Each row holds one of 14 zirconium vacancies. The columns give the outward shift of the neighbours, maximum shift of a host atom and defect formation energy, calculated with SevenNet-0 in SevenNet.

```
crystal     crystal structure                                      defect  mean outward shift of neighbours (Å)  max. shift of a host atom (Å)  defect formation energy (eV)
BaZrO3                 I4/mcm                Zr vacancy, cell of 29 atoms                                 0.073                            0.2                          15.6
ZrHfO4                  P-4m2                Zr vacancy, cell of 23 atoms                                 0.350                            0.6                          15.3
Zr3HfO8                  Pmm2  Zr vacancy (site 1 of 2), cell of 23 atoms                                 0.344                            0.4                          15.2
Zr2HfTiO8                 I-4  Zr vacancy (4-fold site), cell of 23 atoms                                 0.436                            0.9                          15.0
Ba2ZrSnO6               Fm-3m                Zr vacancy, cell of 39 atoms                                 0.082                            0.2                          15.0
ZrTiC2                   R-3m                Zr vacancy, cell of 27 atoms                                 0.081                            0.1                           7.0
ZrO2                   Pca2_1                Zr vacancy, cell of 23 atoms                                 0.270                            0.9                           5.3
Zr2TiSe6                    –         Zr vacancy, sheet, cell of 35 atoms                                -0.065                            0.3                           5.0
ZrTa4C5                  R-3m                Zr vacancy, cell of 39 atoms                                 0.055                            0.1                           4.7
Zr2HfTi3N6                 Cm  Zr vacancy (site 2 of 2), cell of 35 atoms                                 0.062                            0.1                           3.2
ZrTi3Si4                   Pm                Zr vacancy, cell of 31 atoms                                -0.093                            0.2                           3.1
ZrAlB4                   Pmmm                Zr vacancy, cell of 23 atoms                                -0.029                            0.2                           3.1
ZrOs2                P6_3/mmc                Zr vacancy, cell of 35 atoms                                -0.026                            0.2                           2.6
ZrSi2                    Cmcm                Zr vacancy, cell of 53 atoms                                -0.171                            0.3                           1.7
```

As a rule, a larger outward shift of the neighbours comes with a higher defect formation energy. The trend is clear but not strict. The Zr vacancy in Zr2HfTiO8 and the Zr vacancy in BaZrO3 form an exception. The outward shift of the neighbours of the Zr vacancy in Zr2HfTiO8 is 0.436 Å, against 0.073 Å for the Zr vacancy in BaZrO3. The defect formation energy of the Zr vacancy in Zr2HfTiO8 is 15.0 eV, which is lower than the 15.6 eV of the Zr vacancy in BaZrO3. The Zr vacancy in Zr2HfTi3N6 and the Zr vacancy in Zr2TiSe6 form one more exception. With 0.062 Å, the Zr vacancy in Zr2HfTi3N6 has a larger outward shift of the neighbours than the Zr vacancy in Zr2TiSe6 with -0.065 Å. Even so, the Zr vacancy in Zr2HfTi3N6 has a lower defect formation energy, at 3.2 eV against 5.0 eV. The Zr vacancy in Ba2ZrSnO6 and the Zr vacancy in ZrTiC2 agree closely in outward shift of the neighbours, with 0.082 Å and 0.081 Å. They differ clearly in defect formation energy, with 15.0 eV and 7.0 eV.